Results for crystals of two elements: Debye temperature, shear modulus and Poisson's ratio

This brief records the Debye temperature, shear modulus and Poisson's ratio calculated for 12 crystals of two elements. All values came from PBEsol calculations run in the unnamed plane-wave code.

```
crystal,structure,elastic Debye temperature (K),shear modulus (GPa),Poisson's ratio
Ti3W5,R32,249.36,48.03,0.40
RhRu,P4/mmm,554.13,200.73,0.24
LuIn3,Cu3Au type,204.14,28.50,0.30
ThSc,P4/mmm,207.81,30.04,0.28
Cu5Pt3,R-3m,316.54,71.35,0.35
RhRu2,CdI2 type,559.25,203.90,0.24
TaPt5,C2/m,304.43,107.16,0.33
GaP,R-3m,430.58,52.39,0.23
V5Au,Cmmm,403.13,76.43,0.33
RuGe2,I4/mcm,406.12,82.04,0.29
Cu3N,ReO3 type,363.73,42.21,0.36
MoN,P6_3mc,772.81,233.74,0.24
```

- MoN had the highest shear modulus, at 233.74 GPa, and LuIn3 the lowest, at 28.50 GPa.
- The Debye temperature mostly rose with the shear modulus across the table.
- An exception appeared between TaPt5 and GaP. The shear modulus was 107.16 GPa for TaPt5 and 52.39 GPa for GaP, but the Debye temperature was 304.43 K and 430.58 K, so the Debye temperature of TaPt5 was lower.
- The 3 crystals that contain ruthenium had a mean shear modulus of 162.22 GPa. The others had a mean of 76.65 GPa.